Results for crystals of three elements: elastic constant C12, maximum zone-centre phonon frequency without LO shift and elastic constant C13

For 16 crystals of three elements, elastic constant C12, maximum zone-centre phonon frequency without LO shift and elastic constant C13 were calculated with MACE-MPA-0 in MACE. The table sums up what came out. Mean atomic mass is listed for reference only. It comes from the formula, not from the calculations.

| crystal | C12 (GPa) | max. phonon at Γ, no LO shift (cm⁻¹) | mean atomic mass (u) | C13 (GPa) |
|---|---|---|---|---|
| Hf3NbC4 (R-3m) | 155.60 | 695.32 | 84.6 | 168.68 |
| Zr2VN3 (I4/mmm) | 170.69 | 573.67 | 45.9 | 150.03 |
| ScInO2 (P6_3/mmc) | 71.02 | 533.24 | 47.9 | 45.68 |
| InAgO2 (R-3m) | 53.63 | 521.57 | 63.7 | 67.80 |
| Hf4AlN3 (P6_3/mmc) | 118.63 | 477.24 | 97.9 | 137.99 |
| LiNbS3 (R-3c) | 62.91 | 382.67 | 39.2 | 46.02 |
| TaAl2Cu (I-4m2) | 179.27 | 341.88 | 74.6 | 102.29 |
| Al3Ru4Mo (I4/mmm) | 160.35 | 334.93 | 72.6 | 167.97 |
| TiVFe2 (P4/mmm) | 105.88 | 324.73 | 52.6 | 112.88 |
| AlCoCu2 (P4mm) | 147.30 | 289.66 | 53.3 | 135.13 |
| Zn3SiSe (P3m1) | 43.99 | 258.89 | 60.6 | 2.52 |
| ZnHgS2 (P-6m2) | 68.83 | 258.38 | 82.5 | 36.04 |
| InNi6Sn (P4/mmm) | 128.32 | 236.02 | 73.2 | 126.56 |
| Fe2CoPt (P-6m2) | 159.52 | 208.12 | 91.4 | 104.13 |
| AlInBi2 (R-3m) | 28.37 | 173.92 | 139.9 | 39.69 |
| HgPbTe2 (P-4m2) | 24.77 | 97.59 | 165.7 | 29.43 |

Of all the crystals listed, Hf3NbC4 has the highest elastic constant C13 (168.68 GPa) and Zn3SiSe the lowest (2.52 GPa). In most cases a higher elastic constant C13 goes along with a higher elastic constant C12. Hf4AlN3 goes against this: its elastic constant C13 is higher than that of TaAl2Cu (137.99 GPa against 102.29 GPa), yet its elastic constant C12 is lower (118.63 GPa against 179.27 GPa).